**Minimum direct gaps across crystals of space group I-42d**

This brief covers 9 crystals of space group I-42d. The minimum direct gaps in the table come from my PBE+D3(BJ) calculations in GPAW. Before these calculations, all structures were relaxed with PBEsol. The column for mean atomic mass is derived from each formula, not computed.

| crystal | mean atomic mass (u) | minimum direct gap (eV) |
|---|---|---|
| MgSiN2 | 20 | 3.70 |
| AlCuTe2 | 86 | 1.21 |
| ZnBeO2 | 27 | 2.80 |
| MgCdTe2 | 98 | 1.62 |
| GaCuSe2 | 73 | 0.22 |
| ZnSiP2 | 39 | 1.33 |
| Ga2AsP | 61 | 1.23 |
| Zn2GeO4 | 38 | 2.05 |
| ZnGeAs2 | 72 | 0.22 |

I see a tendency for a larger minimum direct gap to go with a lower mean atomic mass. It is not without exceptions. Compare MgCdTe2 with ZnGeAs2: MgCdTe2 has the larger minimum direct gap (1.62 eV versus 0.22 eV), but a mean atomic mass (98 u) that is higher than that of ZnGeAs2 (72 u).